## Surface energy and mean nearest-neighbour distance in a set of films with (110) faces that contain tungsten

This table collects PET-OMAD-S results for the surface energy and mean nearest-neighbour distance of 8 films with (110) faces that contain tungsten. I performed the calculations with UPET 0.3.1.

```json
[
  {"crystal": "W(110)", "crystal structure": "bcc", "film": "13.5 Å", "surface energy (J/m²)": 3.478, "mean nearest-neighbour distance (Å)": 2.6874},
  {"crystal": "TaWMo2(110)", "crystal structure": "Heusler", "film": "6.7 Å", "surface energy (J/m²)": 3.184, "mean nearest-neighbour distance (Å)": 2.6781},
  {"crystal": "TaWMo(110)", "crystal structure": "I4mm", "film": "6.7 Å", "surface energy (J/m²)": 3.145, "mean nearest-neighbour distance (Å)": 2.6627},
  {"crystal": "WMo(110)", "crystal structure": "P4/mmm", "film": "4.5 Å", "surface energy (J/m²)": 3.121, "mean nearest-neighbour distance (Å)": 2.5765},
  {"crystal": "Ti5Ru4W(110)", "crystal structure": "P4/mmm", "film": "8.6 Å", "surface energy (J/m²)": 2.609, "mean nearest-neighbour distance (Å)": 2.5749},
  {"crystal": "TiRh2W(110)", "crystal structure": "P4/mmm", "film": "5.9 Å", "surface energy (J/m²)": 2.580, "mean nearest-neighbour distance (Å)": 2.5786},
  {"crystal": "WSiGe(110)", "crystal structure": "I4mm", "film": "6.9 Å", "surface energy (J/m²)": 1.977, "mean nearest-neighbour distance (Å)": 2.5703},
  {"crystal": "WMoSi2Ge2(110)", "crystal structure": "P4mm", "film": "9.3 Å", "surface energy (J/m²)": 1.910, "mean nearest-neighbour distance (Å)": 2.5624}
]
```

A larger mean nearest-neighbour distance mostly goes along with a higher surface energy in this set. Compare TiRh2W(110) and WMo(110). The mean nearest-neighbour distance of TiRh2W(110) is larger (2.5786 Å against 2.5765 Å), but its surface energy is lower (2.580 J/m² against 3.121 J/m²), contrary to the tendency. Although the mean nearest-neighbour distance of Ti5Ru4W(110) (2.5749 Å) is close to that of WSiGe(110) (2.5703 Å), their surface energies differ markedly, at 2.609 J/m² and 1.977 J/m². I find the largest mean nearest-neighbour distance for W(110) and the smallest for WMoSi2Ge2(110), at 2.6874 Å and 2.5624 Å respectively.